Elastic constant C12 and transverse speed of sound, computed for crystals of three elements

Quantum ESPRESSO calculations with PBEsol supplied the elastic constant C12 and transverse speed of sound of the 12 crystals of three elements tabulated below.

<table>
<tr><th>crystal</th><th>structure</th><th>C12 (GPa)</th><th>transverse speed of sound (km/s)</th></tr>
<tr><td>MgAl2Se4</td><td>spinel</td><td>60</td><td>2.5</td></tr>
<tr><td>CsAu3Se2</td><td>P-3m1</td><td>11</td><td>0.9</td></tr>
<tr><td>TaMoN</td><td>P3m1</td><td>151</td><td>2.9</td></tr>
<tr><td>BaFe2P2</td><td>I4/mmm</td><td>68</td><td>3.2</td></tr>
<tr><td>GaAl3N4</td><td>I-42m</td><td>155</td><td>5.4</td></tr>
<tr><td>KTlBr2</td><td>P-3m1</td><td>15</td><td>1.2</td></tr>
<tr><td>Sr2CaTe3</td><td>P-3m1</td><td>19</td><td>2.2</td></tr>
<tr><td>VMo2N3</td><td>R32</td><td>189</td><td>5.2</td></tr>
<tr><td>InB3P4</td><td>I-42m</td><td>80</td><td>4.9</td></tr>
<tr><td>K2CdH4</td><td>I4/mmm</td><td>18</td><td>2.4</td></tr>
<tr><td>V2AlFe3</td><td>P4/mmm</td><td>162</td><td>4.0</td></tr>
<tr><td>Al3NiCu2</td><td>P-3m1</td><td>103</td><td>3.2</td></tr>
</table>

Crystals with a higher elastic constant C12 tend to have a higher transverse speed of sound as well. TaMoN runs against this tendency: its elastic constant C12 of 151 GPa is higher than that of InB3P4 (80 GPa), yet its transverse speed of sound, 2.9 km/s, is lower than the 4.9 km/s of InB3P4. Split by whether they contain nitrogen, the crystals give mean elastic constants C12 of 165 GPa for the 3 that do and 60 GPa for the others. The elastic constant C12 ranges from 11 GPa for CsAu3Se2 to 189 GPa for VMo2N3.